### The work function and density of states near the Fermi level of films that contain aluminium, as calculated

All values in the table come from r2SCAN calculations in VASP, and they cover the work function and density of states near the Fermi level of 10 films that contain aluminium.

\begin{tabular}{lrrrr}
\hline
crystal & crystal structure & film & work function (eV) & DOS within 0.2 eV of the Fermi level (states/eV per atom) \\
\hline
AlP(10-10) & NiAs type & 12.4 Å & 5.9 & 0.14 \\
Al2RhIr(110) & P4/mmm & 6.3 Å & 4.9 & 0.45 \\
Al4CoNiRu2(100) & I4/mmm & 10.4 Å & 4.8 & 0.58 \\
AlWO4(010) & P2\_1/c & 6.8 Å & 4.6 & 0.43 \\
AlCu(100) & C2/m & 7.6 Å & 4.6 & 0.41 \\
Al2Cu(111) & antifluorite & 16.5 Å & 4.4 & 0.40 \\
Al2GaInTe3Se(010) & Immm & 8.8 Å & 4.4 & 0.39 \\
ZrAl2(10-10) & P6\_3/mmc & 13.7 Å & 3.8 & 0.42 \\
NbAlN2(11-20) & R-3m & 5.8 Å & 3.6 & 0.33 \\
Hf2AlN(11-20) & P6\_3/mmc & 7.9 Å & 3.3 & 0.52 \\
\hline
\end{tabular}

Of all the crystals here, Al4CoNiRu2(100) has the highest density of states near the Fermi level (0.58 states/eV per atom) and AlP(10-10) the lowest (0.14 states/eV per atom). The density of states near the Fermi level and the work function don't seem to be related in any clear way here.